Mean nearest-neighbour distance and formation energy of crystals of three elements

We calculated the mean nearest-neighbour distance and formation energy for 14 crystals of three elements, using PET-OMAD-S+D3(BJ) in UPET 0.3.1, and collected the results in the table that follows. The mean atomic mass column is different from the others, since it comes straight from the formula rather than from any calculation.

<table>
<tr><th>crystal</th><th>structure</th><th>mean nearest-neighbour distance (Å)</th><th>mean atomic mass (u)</th><th>formation energy (eV/atom)</th></tr>
<tr><td>BiSbTe3</td><td>C2/m</td><td>3.01</td><td>143</td><td>-0.171</td></tr>
<tr><td>W2SeS3</td><td>Pmn2_1</td><td>2.41</td><td>90</td><td>-0.912</td></tr>
<tr><td>BaHfS3</td><td>P4mm</td><td>2.65</td><td>82</td><td>-2.004</td></tr>
<tr><td>LuInN2</td><td>I4_1/amd</td><td>2.28</td><td>79</td><td>-0.852</td></tr>
<tr><td>TaNb3P4</td><td>Cc</td><td>2.49</td><td>73</td><td>-1.135</td></tr>
<tr><td>Mg2CdSe3</td><td>Cc</td><td>2.55</td><td>66</td><td>-0.940</td></tr>
<tr><td>NaSnP</td><td>P6_3mc</td><td>2.68</td><td>58</td><td>-0.331</td></tr>
<tr><td>Mg4AsBr5</td><td>P-62m</td><td>2.59</td><td>57</td><td>-1.313</td></tr>
<tr><td>AlInP2</td><td>Pmc2_1</td><td>2.39</td><td>51</td><td>-0.325</td></tr>
<tr><td>HfSi2C3</td><td>P6_3mc</td><td>1.92</td><td>45</td><td>-0.072</td></tr>
<tr><td>ZnSiP2</td><td>I-42d</td><td>2.26</td><td>39</td><td>-0.290</td></tr>
<tr><td>NaMgP</td><td>P6_3mc</td><td>2.61</td><td>26</td><td>-0.425</td></tr>
<tr><td>MgSiN2</td><td>I-42d</td><td>1.83</td><td>20</td><td>-1.377</td></tr>
<tr><td>AlB7N8</td><td>Cm</td><td>1.46</td><td>13</td><td>-1.194</td></tr>
</table>

Of all the crystals here, the formation energy is highest for HfSi2C3 (-0.072 eV/atom) and lowest for BaHfS3 (-2.004 eV/atom). If you try to line up the mean nearest-neighbour distances against the formation energies, no clear pattern comes out for these crystals. For BaHfS3 and NaSnP the mean nearest-neighbour distance barely differs (2.65 Å, 2.68 Å), whereas the formation energy clearly does (-2.004 eV/atom, -0.331 eV/atom).